The rows hold 7 crystals that contain selenium. Their bulk modulus, longitudinal speed of sound, Debye temperature and volume per atom are calculated values, obtained with r2SCAN in VASP.

```
crystal          structure  bulk modulus (GPa)  longitudinal speed of sound (km/s)  elastic Debye temperature (K)  volume per atom (Å³)
Ba5Se4S               Immm                  40                                 3.9                            222                35.953
MgHgSe2              P-4m2                  50                                 3.5                            183                27.836
Ca3SnSe4             Pm-3m                  53                                 4.7                            304                26.538
Cd4TeSeS2              I-4                  53                                 3.8                            190                28.521
GaAgHg2Se2S2          Fmm2                  57                                 3.5                            176                25.431
Cu2Se         antifluorite                  93                                 3.7                            115                16.078
Pt4SeS3              Pm-3m                 161                                 4.2                            241                16.412
```

Where the bulk modulus is higher, the volume per atom is mostly smaller. Cd4TeSeS2 breaks the tendency. With 53 GPa, its bulk modulus is higher than the 50 GPa of MgHgSe2. Its volume per atom of 28.521 Å³ is larger than the 27.836 Å³ of MgHgSe2. The largest volume per atom belongs to Ba5Se4S (35.953 Å³), and the smallest volume per atom to Cu2Se (16.078 Å³).